For 15 crystals of space group F-43m, this entry gives formation energy, minimum optical phonon frequency and volume per atom as obtained from PBEsol calculations in the unnamed plane-wave code. Mean atomic masses in the table come directly from the formulas, not from the calculations.

```
crystal,formation energy (eV/atom),min. optical phonon at Γ (cm⁻¹),mean atomic mass (u),volume per atom (Å³)
TiAl2Ru,-0.56,188.3,50.7,14.161
NbMnInCo,0.00,183.6,80.4,14.064
TiNi4SiO8,-1.61,151.0,31.3,9.656
Li2CdAg,-0.23,124.9,58.5,16.846
TiAlIrW,-0.35,122.9,112.7,14.540
InCuAgPd,-0.18,119.8,98.2,15.669
TiAlCuIr,-0.65,108.9,82.7,13.756
TiAlCuPt,-0.72,95.2,83.4,14.105
Al5CuSe8,-0.78,81.7,59.3,20.658
Cu4AuSn,-0.01,48.6,95.0,13.915
Ga5CuSe8,-0.44,41.2,74.6,21.345
In5CuSe8,-0.46,32.9,90.7,25.071
CsLiMoSe4,-0.56,-40.2,78.8,45.749
CsAgMoS4,-0.47,-77.3,66.4,42.627
CsHgMoS4,-0.33,-98.1,79.7,47.328
```

In most cases, a crystal whose minimum optical phonon frequency is higher has a smaller volume per atom. Compared with Cu4AuSn, Li2CdAg has a higher minimum optical phonon frequency, 124.9 cm⁻¹ against 48.6 cm⁻¹. Even so, its volume per atom of 16.846 Å³ is larger than that of Cu4AuSn, 13.915 Å³. TiAl2Ru shows the highest minimum optical phonon frequency in the table (188.3 cm⁻¹), while CsHgMoS4 shows the lowest (−98.1 cm⁻¹). Negative entries in this table of phonon frequencies stand for imaginary frequencies, and an imaginary frequency means the structure is not stable as given.